The values in the table below are the band gap, ionisation energy and electron affinity of 7 films with (010) faces, calculated with PBEsol using CP2K. The geometries come from an earlier relaxation with r2SCAN, not from these calculations.

| crystal | crystal structure | film | band gap (eV) | ionisation energy (eV) | electron affinity (eV) |
|---|---|---|---|---|---|
| LiBO2(010) | P2_1/c | 8.7 Å | 5.33 | 6.44 | 1.11 |
| Sc2HfGeO7(010) | Cm | 13.2 Å | 3.86 | 6.63 | 2.76 |
| CsO(010) | Immm | 6.4 Å | 0.74 | 1.84 | 1.10 |
| ScTaO4(010) | P-1 | 15.3 Å | 2.75 | 3.70 | 0.95 |
| YNbO4(010) | C2/c | 10.9 Å | 3.48 | 7.18 | 3.70 |
| RbK2Cl3(010) | Immm | 12.7 Å | 4.86 | 6.13 | 1.28 |
| HfGeO4(010) | Cmmm | 13.3 Å | 1.42 | 7.29 | 5.88 |

No crystal in the table has a band gap above that of LiBO2(010), which is 5.33 eV, or below that of CsO(010), which is 0.74 eV. The band gap and the ionisation energy do not seem to be connected in any obvious way here.